### Calculated defect formation energy and density of states near the Fermi level of point defects in crystals that contain nickel

For 16 point defects in crystals that contain nickel we collect here the defect formation energy and density of states near the Fermi level, obtained from calculations with PBE in CP2K.

```json
[
  {"crystal": "Al2NiAgRu", "crystal structure": "I4mm", "defect": "Al-on-Ru antisite, cell of 25 atoms", "defect formation energy (eV)": -0.326, "DOS within 0.4 eV of the Fermi level (states/eV per atom)": 0.415},
  {"crystal": "Al4Ni2AgRu", "crystal structure": "R-3m", "defect": "Ru-on-Ni antisite, cell of 32 atoms", "defect formation energy (eV)": -0.265, "DOS within 0.4 eV of the Fermi level (states/eV per atom)": 0.343},
  {"crystal": "Co3NiSi8", "crystal structure": "Pm-3m", "defect": "Ni-on-Co antisite, cell of 24 atoms", "defect formation energy (eV)": -0.030, "DOS within 0.4 eV of the Fermi level (states/eV per atom)": 0.235},
  {"crystal": "NiRuGe4", "crystal structure": "R-3m", "defect": "Ru-on-Ni antisite, cell of 24 atoms", "defect formation energy (eV)": 0.460, "DOS within 0.4 eV of the Fermi level (states/eV per atom)": 0.525},
  {"crystal": "Ni3Si", "crystal structure": "P4/mmm", "defect": "Ni vacancy (site 2 of 2), +2% biaxial strain in the (001) plane, cell of 31 atoms", "defect formation energy (eV)": 1.003, "DOS within 0.4 eV of the Fermi level (states/eV per atom)": 0.595},
  {"crystal": "Ni2B", "crystal structure": "I4/mcm", "defect": "Ni vacancy, cell of 23 atoms", "defect formation energy (eV)": 1.151, "DOS within 0.4 eV of the Fermi level (states/eV per atom)": 0.650},
  {"crystal": "NiPdGe", "crystal structure": "P4/nmm", "defect": "Pd vacancy, cell of 23 atoms", "defect formation energy (eV)": 1.322, "DOS within 0.4 eV of the Fermi level (states/eV per atom)": 0.273},
  {"crystal": "NiSb2", "crystal structure": "Pnnm", "defect": "Ni vacancy, cell of 23 atoms", "defect formation energy (eV)": 1.323, "DOS within 0.4 eV of the Fermi level (states/eV per atom)": 0.475},
  {"crystal": "Ni3Pd2Pt3Si4", "crystal structure": "Pm", "defect": "Pd vacancy (12-fold site), cell of 23 atoms", "defect formation energy (eV)": 1.371, "DOS within 0.4 eV of the Fermi level (states/eV per atom)": 0.244},
  {"crystal": "NiAsSe", "crystal structure": "P2_13", "defect": "Ni-on-As antisite, cell of 24 atoms", "defect formation energy (eV)": 1.593, "DOS within 0.4 eV of the Fermi level (states/eV per atom)": 0.601},
  {"crystal": "TiNiSi4", "crystal structure": "R-3m", "defect": "Ni vacancy, cell of 23 atoms", "defect formation energy (eV)": 1.806, "DOS within 0.4 eV of the Fermi level (states/eV per atom)": 0.406},
  {"crystal": "TiAl3Ni2", "crystal structure": "P-3m1", "defect": "Al vacancy (next to 6 Al and 6 Ni), cell of 23 atoms", "defect formation energy (eV)": 1.852, "DOS within 0.4 eV of the Fermi level (states/eV per atom)": 0.774},
  {"crystal": "Co2NiSi6", "crystal structure": "Immm", "defect": "Si vacancy (4-fold site), cell of 35 atoms", "defect formation energy (eV)": 2.060, "DOS within 0.4 eV of the Fermi level (states/eV per atom)": 0.324},
  {"crystal": "NiS", "crystal structure": "NiAs type", "defect": "S-on-Ni antisite, cell of 36 atoms", "defect formation energy (eV)": 2.283, "DOS within 0.4 eV of the Fermi level (states/eV per atom)": 0.747},
  {"crystal": "NiRuSi4", "crystal structure": "P4/mmm", "defect": "Ni vacancy, cell of 23 atoms", "defect formation energy (eV)": 2.352, "DOS within 0.4 eV of the Fermi level (states/eV per atom)": 0.396},
  {"crystal": "In2Ni3S2", "crystal structure": "R-3m", "defect": "N interstitial, cell of 29 atoms", "defect formation energy (eV)": 2.711, "DOS within 0.4 eV of the Fermi level (states/eV per atom)": 0.477}
]
```

The density of states near the Fermi level is highest for the Al vacancy in TiAl3Ni2 (0.774 states/eV per atom) and lowest for the Ni-on-Co antisite in Co3NiSi8 (0.235 states/eV per atom). No clear connection between the defect formation energy and the density of states near the Fermi level emerges from these data.

The defects are neutral, and their energies refer to atoms exchanged with the pure elements.